I calculated the minimum direct gaps of 8 crystals of space group Immm with LDA, using Quantum ESPRESSO 7.5, and collected the results in the following table. The atomic positions and cell shapes came from an earlier relaxation with r2SCAN. Unlike the other columns, the mean atomic mass did not come from the calculations, since it follows from the formula alone.

```
crystal    mean atomic mass (u)  minimum direct gap (eV)
Y2Ga3N5                      46                    0.267
Y2In3N5                      59                    0.318
Y2Al3N5                      33                    1.210
HfSiSn2O8                    48                    2.082
HfTi2SiO8                    36                    1.818
HfSiGe2O8                    40                    2.392
Zr2HfSiO8                    43                    2.419
Hf3SiO8                      58                    2.686
```

The mean atomic mass and the minimum direct gap did not appear to be related in any clear way. Along the series Y2Al3N5 1.210 eV, Y2Ga3N5 0.267 eV, Y2In3N5 0.318 eV, in which one element moved down its group, the minimum direct gap did not follow a single direction.